Using VASP 6.6.1 and the r2SCAN method, we computed the distance to the site's neighbours and change in volume per atom for 12 point defects in crystals that contain tin, and the table gathers them in one place.

```
crystal	crystal structure	defect	mean distance to neighbours (Å)	change in volume (%)
BaSn5	P6/mmm	25% Sr	3.7005	-1.090
InAuSn2	P4mm	25% Ag	3.0266	-0.315
SnSe	rock salt	6.25% Bi	3.0115	0.408
Sn2PbSe2S	P3m1	25% Bi	2.9469	1.465
MgSnAs2	I-42d	Sb-doped, cell of 32 atoms	2.7533	2.515
HfSn3S8	R-3m	Bi-doped, cell of 24 atoms	2.7199	2.166
CoCuSn2	P-3m1	25% Zn	2.6942	2.954
Sn	diamond	P-doped, cell of 32 atoms	2.6727	-0.999
SiGe2Sn	Pmm2	8.33% As	2.5242	0.955
Si2Ge2SnC	P3m1	25% Ga	2.4380	0.831
Si5Ge6Sn	Pm	C-doped, cell of 24 atoms	2.0631	-5.121
SnSiO4	Cmmm	6.25% N	2.0577	0.930
```

No crystal here exceeds CoCuSn2 with 25% Zn in change in volume per atom, which reaches 2.954 %, and none falls below C-doped Si5Ge6Sn, at −5.121 %. There is no evident pattern connecting the change in volume per atom with the distance to the site's neighbours among these crystals. Of the crystals in the table, 3 contain germanium. Their mean change in volume per atom is −1.112 %, against 0.893 % for the others.